Calculated effective electron mass and density for crystals that contain hydrogen

All 12 crystals that contain hydrogen in the table were run through VASP with SCAN to obtain their effective electron mass and density.

```
crystal           electron mass (mₑ)  density (g/cm³)
RbZn2BH2O3 (R32)               0.693              3.7
KPTeH2O3 (Cm)                  0.661              3.2
La2HS2F (P-6m2)                0.467              5.3
La2HSeSF (P3m1)                0.442              5.8
KHF2 (I4/mcm)                  0.569              2.5
CsKB6H6 (F-43m)                0.853              2.0
ScH2F (P4/mmm)                 0.918              1.8
CsHF2 (I4/mcm)                 0.508              4.0
La2HSe2F (P-6m2)               0.422              6.2
CsKH2F4 (I422)                 0.531              3.3
SrAlSnH (P3m1)                 0.272              4.3
AlHO2 (Pa-3)                   0.382              3.7
```

The largest effective electron mass in the table belongs to ScH2F (0.918 mₑ), the smallest effective electron mass to SrAlSnH (0.272 mₑ). On the whole, effective electron mass and density move in opposite directions. Where the effective electron mass is larger, the density is mostly lower. Compared with AlHO2, La2HS2F has a larger effective electron mass, 0.467 mₑ against 0.382 mₑ, and nevertheless a higher density, 5.3 g/cm³ against 3.7 g/cm³. A further pair goes against the trend as well. Compared with KHF2, RbZn2BH2O3 has the larger effective electron mass, 0.693 mₑ against 0.569 mₑ, but its density, at 3.7 g/cm³, is higher than the 2.5 g/cm³ of KHF2.